### Calculated elastic constant C13, Debye temperature and volume per atom of crystals of space group P3m1

Calculations with MACE-MPA-0, run in MACE 0.3.16, supplied the elastic constant C13, Debye temperature and volume per atom of the 14 crystals of space group P3m1 collected in the table below.

```
crystal     C13 (GPa)  elastic Debye temperature (K)  volume per atom (Å³)
Cd6TeSe4S        26.1                         172.02                30.662
Sr3GeTe          15.3                         166.48                37.357
ZrHf2VN4        131.8                         538.33                11.106
GaIn2As3         31.0                         226.57                27.831
ZnHgSe2          30.8                         176.50                27.156
CuAgPtIr        105.6                         265.60                15.049
Cd3Hg3SeS5       32.8                         170.81                27.338
Ge3Pb2C          22.8                         150.03                24.772
Cd3HgTe2S2       27.1                         162.41                31.579
Co11Pd3         104.1                         441.90                12.028
Cu4Te2SeS        46.1                         171.92                22.453
MnFe2Ni          48.1                         437.28                11.058
ZrHf2Nb3N6      241.6                         475.35                11.417
FeMoSbP         103.5                         351.34                15.633
```

MnFe2Ni has the smallest volume per atom in the table (11.058 Å³), and Sr3GeTe the largest (37.357 Å³). As a rule, crystals with a larger volume per atom here have a lower elastic constant C13, though the pattern is not without exceptions. The comparison between GaIn2As3 and Ge3Pb2C breaks the pattern. The volume per atom is 27.831 Å³ for GaIn2As3 and 24.772 Å³ for Ge3Pb2C, but the elastic constant C13 of GaIn2As3, 31.0 GPa, is higher than the 22.8 GPa found for Ge3Pb2C. Averaged over the 4 crystals that contain tellurium, the volume per atom comes to 30.513 Å³. The remaining crystals average 18.339 Å³.